In this exercise we work with 17 films with (100) faces that contain phosphorus, whose surface energy and band gap were computed at the PBE level in the unnamed code.

```
crystal          crystal structure    film  surface energy (J/m²)  band gap (eV)
Ta2AsP(100)                   Imm2  10.1 Å                   2.36            0.0
Ru2SbP(100)                 Pmn2_1   4.7 Å                   1.26            0.0
GdPd2P2(100)                I4/mmm   4.1 Å                   1.12            0.0
Ca4P2O(100)                 I4/mmm  11.3 Å                   0.88            0.2
ScPO4(100)                     I-4   8.6 Å                   0.85            2.6
AlGa2P3(100)                  Imm2  11.7 Å                   0.81            1.2
AlGa4P5(100)                  Imm2   7.8 Å                   0.78            1.4
AlBP2(100)                    C2/m  11.8 Å                   0.71            0.0
Al4GaP5(100)                  Imm2   3.9 Å                   0.69            2.2
Ga3As2P(100)                  Imm2   6.0 Å                   0.66            0.4
BaCdPF(100)                 P4/nmm  10.9 Å                   0.60            1.0
BeCdSn2P4(100)                 I-4   5.7 Å                   0.59            0.9
In5AsP4(100)                  Imm2   8.5 Å                   0.55            1.1
Ga6Sb2AsP3(100)                 C2   6.1 Å                   0.53            0.5
AlIn2SbP2(100)                I4mm   5.6 Å                   0.43            0.0
NiPb3P4(100)                 I-42m   8.9 Å                   0.26            0.0
AuPS4(100)                     I-4   6.6 Å                  -0.25            1.1
```

At the top of the range stands Ta2AsP(100), with a surface energy of 2.36 J/m². At the bottom stands AuPS4(100), with -0.25 J/m². Comparing surface energy with band gap row by row, no consistent pattern appears.